We ran r2SCAN+D3(BJ)-ATM calculations in the unnamed code on 8 point defects in crystals that contain germanium, and the table shows the resulting maximum gap near the Fermi level, outward shift of the neighbours and maximum atomic spin moment.

| crystal | crystal structure | defect | max. gap near the Fermi level (eV) | mean outward shift of neighbours (Å) | max. spin moment of an atom (μB) |
|---|---|---|---|---|---|
| InAgGeSe4 | I-4 | In vacancy, cell of 34 atoms | 0.67 | -0.7 | 0.264 |
| SiGe4SnN8 | I-4 | N vacancy (next to 2 Ge and 1 Si), cell of 27 atoms | 0.89 | 0.0 | 0.108 |
| MgGa2GeN4 | I-4 | Ge vacancy, cell of 39 atoms | 0.92 | 0.3 | 0.622 |
| CuGeF6 | P-1 | F vacancy (site 2 of 3), cell of 31 atoms | 1.83 | 0.1 | 0.695 |
| GeO2 | P3_221 | Ge vacancy, cell of 26 atoms | 1.83 | -0.1 | 0.805 |
| SiGeSn2O8 | P2 | Sn vacancy (site 1 of 2), cell of 47 atoms | 2.09 | 0.0 | 0.685 |
| GeSnO4 | Cmmm | Ge vacancy, cell of 23 atoms | 2.09 | 0.1 | 0.521 |
| Sr3GeO5 | P-43m | Sr vacancy, cell of 35 atoms | 2.61 | 0.2 | 0.889 |

The maximum atomic spin moment and the maximum gap near the Fermi level broadly move together here, with a larger maximum atomic spin moment typically paired with a larger maximum gap near the Fermi level. One exception to this is the F vacancy in CuGeF6, which has a larger maximum atomic spin moment than the Ge vacancy in GeSnO4 (0.695 μB against 0.521 μB), yet its maximum gap near the Fermi level of 1.83 eV is smaller than the 2.09 eV of the Ge vacancy in GeSnO4.